**Calculated density of states near the Fermi level and substitution energy for a set of tantalum-doped crystals**

Here are the calculated density of states near the Fermi level and substitution energy for 13 tantalum-doped crystals, obtained with PBE in VASP.

| crystal | crystal structure | defect | DOS within 0.4 eV of the Fermi level (states/eV per atom) | substitution energy (eV) |
|---|---|---|---|---|
| V | bcc | Ta-doped, cell of 32 atoms | 1.621 | 0.2 |
| TiAl4Cu | P4/nmm | Ta-doped, cell of 24 atoms | 0.649 | 0.5 |
| TiSi | Cmmm | Ta-doped, cell of 32 atoms | 0.617 | 0.6 |
| HfNbGa4 | Pmmm | Ta-doped, cell of 36 atoms | 0.466 | 0.4 |
| Ir3RuO8 | Cmmm | Ta-doped, cell of 24 atoms | 0.459 | -5.9 |
| ZrTi2N3 | P-3m1 | Ta-doped, cell of 24 atoms | 0.400 | 1.4 |
| WMo3N4 | P-3m1 | Ta-doped, cell of 32 atoms | 0.400 | -1.6 |
| ZrWN2 | P-6m2 | Ta-doped, cell of 32 atoms | 0.397 | -2.0 |
| Zr3VN4 | Pm-3m | Ta-doped, cell of 32 atoms | 0.341 | 0.2 |
| Ti4Si7Ge | C2 | Ta-doped, cell of 24 atoms | 0.323 | 0.2 |
| BaNaP6 | Cm | Ta-doped, cell of 32 atoms | 0.287 | 1.4 |
| NbWSi4 | C2/m | Ta-doped, cell of 36 atoms | 0.265 | 0.2 |
| ZrC | rock salt | Ta-doped, cell of 32 atoms | 0.170 | 0.2 |

For this set, the substitution energy and the density of states near the Fermi level appear unrelated. Defect energies are for neutral defects, with atoms exchanged with the pure elements.